For 7 crystals of space group P3m1 that contain hydrogen, we calculated the minimum direct gaps with PBE0@PBE, using GPAW 26.7.0. The results are collected in the table below. The geometries used throughout were relaxed beforehand with PBEsol, a different method from the one used for the properties. The mean atomic mass needs no calculation beyond the formula of each crystal.

| crystal | mean atomic mass (u) | minimum direct gap (eV) |
|---|---|---|
| SrGaGeH | 57.75 | 1.830 |
| BaAlSiH | 48.35 | 2.295 |
| SrGaSiH | 46.61 | 2.326 |
| SrAlSiH | 35.92 | 2.365 |
| KLaZnH6 | 27.72 | 3.830 |
| KAgB2H8 | 14.72 | 5.348 |
| LiAgB2H8 | 12.04 | 5.768 |

LiAgB2H8 has the largest minimum direct gap in the table, at 5.768 eV, and SrGaGeH has the smallest minimum direct gap, at 1.830 eV. The crystal ranked first by mean atomic mass is ranked last by minimum direct gap, and so on through the whole table. Averaged over the 3 crystals that contain strontium, the minimum direct gap is 2.174 eV. For the remaining crystals it is 4.310 eV.